Here are the density and mean nearest-neighbour distance I calculated for 13 crystals that contain tin, using r2SCAN as implemented in the unnamed code. The column with the mean atomic mass needs no calculation, as it is fixed by the formula.

\begin{tabular}{lrrr}
\hline
crystal & density (g/cm³) & mean nearest-neighbour distance (Å) & mean atomic mass (u) \\
\hline
SnC7 (Cm) & 4.0 & 1.531 & 25 \\
SiGe2SnO8 (C2/m) & 6.1 & 1.839 & 35 \\
Mg4SiSn3N8 (R3m) & 4.7 & 1.936 & 37 \\
K2SnCl6 (Fm-3m) & 2.7 & 2.687 & 46 \\
BaSrTiSnO6 (F-43m) & 6.2 & 2.152 & 49 \\
Si2Sn (P3m1) & 3.9 & 2.475 & 58 \\
BaHf2SnO6 (P4/mmm) & 8.2 & 2.246 & 71 \\
ZrSnPb2O6 (Amm2) & 8.5 & 2.137 & 72 \\
CoCu2Pd3Sn6 (P-3m1) & 8.9 & 2.632 & 101 \\
Sn4Te2SeS (P4/mmm) & 6.0 & 3.082 & 105 \\
GeSn3 (P3m1) & 5.6 & 2.710 & 107 \\
CdCu2SnTe4 (I-4) & 6.0 & 2.637 & 109 \\
Au4SnPbP4 (Amm2) & 9.8 & 2.389 & 124 \\
\hline
\end{tabular}

The mean atomic mass follows the mean nearest-neighbour distance fairly well, in the sense that crystals whose mean nearest-neighbour distance is larger mostly have a higher mean atomic mass too. Not every pair fits, though. K2SnCl6 has a mean nearest-neighbour distance of 2.687 Å and ZrSnPb2O6 one of 2.137 Å, so K2SnCl6 is the one with the larger mean nearest-neighbour distance, and still its mean atomic mass of 46 u is lower than the 72 u of ZrSnPb2O6. A further case is Sn4Te2SeS set against Au4SnPbP4. Even though the mean nearest-neighbour distance of Sn4Te2SeS (3.082 Å) is larger than that of Au4SnPbP4 (2.389 Å), its mean atomic mass is lower, at 105 u compared with 124 u for Au4SnPbP4. The mean nearest-neighbour distance ranges from 1.531 Å for SnC7 up to 3.082 Å for Sn4Te2SeS.